## Formation energy, density and effective electron mass of crystals that contain zirconium

Here is a table of 13 crystals that contain zirconium with their formation energy, density and effective electron mass, all calculated with PBE in GPAW 26.7.0.

| crystal | structure | formation energy (eV/atom) | density (g/cm³) | electron mass (mₑ) |
|---|---|---|---|---|
| NaLi2ZrCuSe4 | P-42m | -1.071 | 3.487 | 0.897 |
| ZrSi3C4 | P3m1 | -0.083 | 3.892 | 0.654 |
| ZrHfSn2S8 | C222 | -0.826 | 4.024 | 0.632 |
| ZrHf4GeO12 | I222 | -2.915 | 4.167 | 0.651 |
| MgZrO3 | I4/mcm | -2.771 | 4.304 | 0.336 |
| Mg2ZrSnO6 | P4/mmm | -1.996 | 4.408 | 0.250 |
| ZrTiGe2O6 | I4mm | -2.215 | 4.519 | 0.453 |
| ZrSi3Ge2N8 | C2/m | -0.444 | 5.115 | 0.355 |
| Zr3Ge3N8 | R3 | -0.577 | 5.199 | 0.350 |
| Sr4ZrHfTi2O12 | I4/mmm | -3.184 | 5.658 | 0.657 |
| ZrSn2PbO6 | P4/mmm | -1.497 | 7.048 | 0.261 |
| Zr3TiNi4Sn4 | P-43m | -0.656 | 7.556 | 0.608 |
| ZrCoSb | half-Heusler | -0.773 | 7.996 | 1.745 |

The largest effective electron mass in the table belongs to ZrCoSb (1.745 mₑ), and the smallest to Mg2ZrSnO6 (0.250 mₑ). I could not see any consistent connection between the effective electron masses and the densities in this set.